**Crystals of two elements: elastic constant C44, minimum direct gap and volume per atom**

The table lists the elastic constant C44, minimum direct gap and volume per atom of 15 crystals of two elements. We calculate all values with vdW-DF-cx in SIESTA 5.4.2.

```
crystal            C44 (GPa)  minimum direct gap (eV)  volume per atom (Å³)
MgSe (wurtzite)         13.9                    2.688                27.049
MgS (P6_3mc)            16.8                    3.427                23.416
SnS2 (R-3m)             12.3                    0.907                23.253
GeS2 (I-42d)            32.2                    2.221                22.622
GaS (R-3m)              12.2                    1.517                21.969
MgSe (rock salt)        42.4                    2.618                20.986
ZnS (P6_3mc)            17.6                    2.378                19.431
WS2 (R3m)               21.0                    1.951                17.673
Hf3N4 (Fd-3m)          115.1                    0.992                13.134
ZnO (zinc blende)       66.9                    0.812                12.067
GaN (wurtzite)          92.7                    1.812                11.666
ZrO2 (fluorite)         69.2                    3.710                10.967
TiO2 (rutile)          121.3                    1.833                10.448
TiO2 (fluorite)         27.6                    1.846                 9.217
Si3N4 (Fd-3m)          327.8                    3.264                 8.447
```

Crystals with a higher elastic constant C44 tend to have a smaller volume per atom. The trend breaks for Hf3N4 and TiO2 (fluorite). Although the elastic constant C44 of Hf3N4 is higher (115.1 GPa, compared with 27.6 GPa for TiO2 (fluorite)), the volume per atom of Hf3N4 is larger (13.134 Å³, compared with 9.217 Å³). MgS and GaS also break the trend. The elastic constant C44 of MgS is higher (16.8 GPa versus 12.2 GPa), yet MgS has a larger volume per atom, 23.416 Å³ against 21.969 Å³. The mean elastic constant C44 is 178.5 GPa for the 3 crystals that contain nitrogen, compared with 37.8 GPa for the rest of the table. Si3N4 has the highest elastic constant C44 in the table (327.8 GPa), and GaS has the lowest elastic constant C44 (12.2 GPa).